Work function, surface energy, mean nearest-neighbour distance and density of states near the Fermi level of films that contain niobium

Using VASP, I obtained the work function, surface energy, mean nearest-neighbour distance and density of states near the Fermi level of 9 films that contain niobium at the PBEsol level. These calculated values are listed in the table.

| crystal | crystal structure | film | work function (eV) | surface energy (J/m²) | mean nearest-neighbour distance (Å) | DOS within 0.2 eV of the Fermi level (states/eV per atom) |
|---|---|---|---|---|---|---|
| NbSi2B(11-20) | R3m | 7.8 Å | 4.4 | 1.780 | 2.2098 | 0.5 |
| NbAl2Ru(100) | I-4m2 | 5.9 Å | 4.5 | 2.128 | 2.6329 | 0.6 |
| TaNbN2(11-20) | P-6m2 | 7.4 Å | 4.1 | 2.905 | 2.0922 | 0.5 |
| ZrNbC2(11-20) | R-3m | 9.6 Å | 3.6 | 3.423 | 2.1679 | 0.4 |
| TiNbC2(110) | P4/mmm | 8.8 Å | 3.9 | 1.671 | 2.1177 | 0.2 |
| Nb3V(100) | Pmma | 9.6 Å | 3.7 | 2.542 | 2.6221 | 1.1 |
| HfNbN2(001) | Pmmn | 5.3 Å | 3.7 | 2.436 | 2.1436 | 0.6 |
| Ta2NbSi6(001) | C222 | 13.1 Å | 4.3 | 2.649 | 2.5753 | 0.7 |
| TaNbMo2(110) | Heusler | 9.0 Å | 4.6 | 2.873 | 2.7059 | 0.9 |

At 2.7059 Å, the mean nearest-neighbour distance of TaNbMo2(110) is the largest in the table. The smallest mean nearest-neighbour distance, 2.0922 Å, belongs to TaNbN2(11-20). I observe a general tendency for the density of states near the Fermi level to be higher in crystals whose mean nearest-neighbour distance is larger, with some exceptions. I find a departure from this tendency in NbSi2B(11-20) and HfNbN2(001). The mean nearest-neighbour distance is 2.2098 Å for NbSi2B(11-20) and 2.1436 Å for HfNbN2(001), so it is larger for NbSi2B(11-20), yet the density of states near the Fermi level of NbSi2B(11-20), 0.5 states/eV per atom, is lower than the 0.6 states/eV per atom of HfNbN2(001).